What follows is a table of 9 crystals of space group P3m1 together with their formation energy, density of states near the Fermi level and Fermi velocity. The values are not measured but calculated, using r2SCAN as implemented in the unnamed code.

```
crystal  formation energy (eV/atom)  DOS within 0.2 eV of the Fermi level (states/eV per atom)  mean Fermi velocity (×10⁵ m/s)
AlCuAg                       -0.003                                                       0.29                             9.6
HfMoCN                       -0.698                                                       0.36                             3.6
Pt2RhIr                       0.035                                                       1.40                             3.5
CuRh                          0.057                                                       1.02                             3.5
TiNbN                        -1.245                                                       0.27                             3.3
VWN2                         -0.607                                                       0.63                             2.6
HfCuN2                       -0.740                                                       0.88                             2.5
HfWN2                        -0.825                                                       0.23                             2.1
InCuO2                       -0.994                                                       0.41                             1.9
```

A tendency can be seen between the two properties, in that a higher density of states near the Fermi level usually comes with a higher formation energy. A departure from this tendency is seen for HfCuN2 and AlCuAg. Of the two, HfCuN2 has the higher density of states near the Fermi level, 0.88 states/eV per atom compared with 0.29 states/eV per atom, whereas its formation energy, -0.740 eV/atom, is lower than the -0.003 eV/atom of AlCuAg. Grouping the crystals shows a mean formation energy of -0.823 eV/atom for the 5 that contain nitrogen, set against -0.226 eV/atom for all the others.